Minimum direct gap, effective hole mass and effective electron mass of crystals that contain nitrogen

VASP calculations with TPSS provided the minimum direct gap, effective hole mass and effective electron mass of the 9 crystals that contain nitrogen in the table. Structural relaxation preceded these calculations and was performed with r2SCAN.

\begin{tabular}{lrrrr}
\hline
crystal & structure & minimum direct gap (eV) & hole mass (mₑ) & electron mass (mₑ) \\
\hline
ScAl5N6 & P3m1 & 3.1 & 1.40 & 1.0 \\
LiTaN2 & R-3m & 1.9 & 0.35 & 0.7 \\
Li14P2N6O3 & P-3 & 4.1 & 2.35 & 0.6 \\
Sc2Al3InN6 & Cm & 2.1 & 0.74 & 0.6 \\
TaAgN2 & R-3m & 1.2 & 0.33 & 0.3 \\
Hf3Ge3N8 & P-6 & 1.7 & 1.32 & 0.3 \\
ZnSiN2 & R3m & 0.8 & 0.57 & 0.2 \\
ScGa5N6 & P3m1 & 2.0 & 0.53 & 0.2 \\
ScAlIn2N4 & I-4m2 & 1.2 & 0.83 & 0.1 \\
\hline
\end{tabular}

Of the crystals listed, Li14P2N6O3 has the largest minimum direct gap (4.1 eV) and ZnSiN2 the smallest (0.8 eV). Where the effective electron mass is larger, the minimum direct gap is mostly larger too. TaAgN2 departs from this tendency: its effective electron mass is larger than that of ScGa5N6 (0.3 mₑ against 0.2 mₑ), yet its minimum direct gap is smaller (1.2 eV against 2.0 eV).